# Crystals that contain sulfur: elastic constant C13, elastic constant C12 and formation energy

The data cover 12 crystals that contain sulfur. For each one the table gives the elastic constant C13, elastic constant C12 and formation energy. We calculated them with SevenNet-l3i5, using SevenNet.

```
crystal     structure  C13 (GPa)  C12 (GPa)  formation energy (eV/atom)
Hf3NbS8         I-42m       58.9        161                      −1.164
Ni3Se2S          P3m1       50.3         86                      −0.280
LaLuSO2          P3m1       20.6         64                      −2.785
Nb2S5          I4/mmm       39.7         59                      −0.500
HfCu2HgS4       I-42m       53.8         59                      −0.607
YGaCu2S4          I-4       58.2         57                      −0.870
Pb3SeS2        I4/mmm       19.5         50                      −0.545
Cd4Te2SeS      P4/mmm       39.8         45                      −0.352
Zn2Cd2SeS3       P3m1       40.0         45                      −0.667
LiGaS2           P3m1        9.3         31                      −0.725
Ba2ZrVS6        P-3m1       16.6         31                      −1.574
Na3AsS4       P-42_1c       10.7          7                      −0.770
```

In this table, the elastic constant C13 says little about the formation energy. Mean formation energy: −0.461 eV/atom for the 4 crystals that contain selenium, −1.124 eV/atom for the others. Ni3Se2S has the highest formation energy in the table, −0.280 eV/atom. LaLuSO2 has the lowest formation energy, −2.785 eV/atom.